Calculated mean nearest-neighbour distance and lattice parameter b of crystals of space group Immm that contain selenium

The table below lists the mean nearest-neighbour distance and lattice parameter b of 18 crystals of space group Immm that contain selenium, calculated with PET-MAD-S 1.6 in UPET 0.3.1. No calculation is needed for the mean atomic mass, which is determined by the formula.

| crystal | mean atomic mass (u) | mean nearest-neighbour distance (Å) | b (Å) |
|---|---|---|---|
| Ge5SeS4 | 57.04 | 2.71 | 5.472 |
| Zn3Se2S | 64.36 | 2.57 | 5.241 |
| NbPSe | 67.62 | 2.53 | 4.838 |
| Cd3Se2S | 87.87 | 2.77 | 5.609 |
| GaIn2Se3 | 89.38 | 2.86 | 5.789 |
| Cd5Se4S | 91.00 | 2.79 | 5.638 |
| Zr2HfSe6 | 92.75 | 2.76 | 6.699 |
| Cd3TeSe2 | 103.80 | 2.84 | 5.843 |
| Sn3TeSe2 | 106.95 | 3.03 | 6.173 |
| Lu2Se3 | 117.37 | 2.79 | 5.565 |
| MgHg2TeSe2 | 118.50 | 2.84 | 5.975 |
| ZnHg2TeSe2 | 125.35 | 2.80 | 5.853 |
| Pb3SeS2 | 127.45 | 2.99 | 6.052 |
| SnPb2Se3 | 128.34 | 3.05 | 6.138 |
| Pb5Se2S3 | 129.01 | 3.00 | 6.068 |
| Pb3Se2S | 135.27 | 3.03 | 6.120 |
| Hg2PbTeSe2 | 148.99 | 2.86 | 6.449 |
| Pb3TeSe2 | 151.19 | 3.10 | 6.340 |

For lattice parameter b, the extremes are Zr2HfSe6 with 6.699 Å and NbPSe with 4.838 Å. Crystals with a larger lattice parameter b mostly have a higher mean atomic mass as well. Compared with Pb3SeS2, Zr2HfSe6 has the larger lattice parameter b (6.699 Å against 6.052 Å), but its mean atomic mass, 92.75 u, is lower than the 127.45 u of Pb3SeS2. Likewise, the pair of GaIn2Se3 and Lu2Se3 does not follow the pattern, since GaIn2Se3 has the larger lattice parameter b (5.789 Å against 5.565 Å) while its mean atomic mass (89.38 u) is lower than that of Lu2Se3 (117.37 u). Taking only the 6 crystals that contain lead, the mean lattice parameter b comes to 6.194 Å. The remaining crystals give 5.725 Å.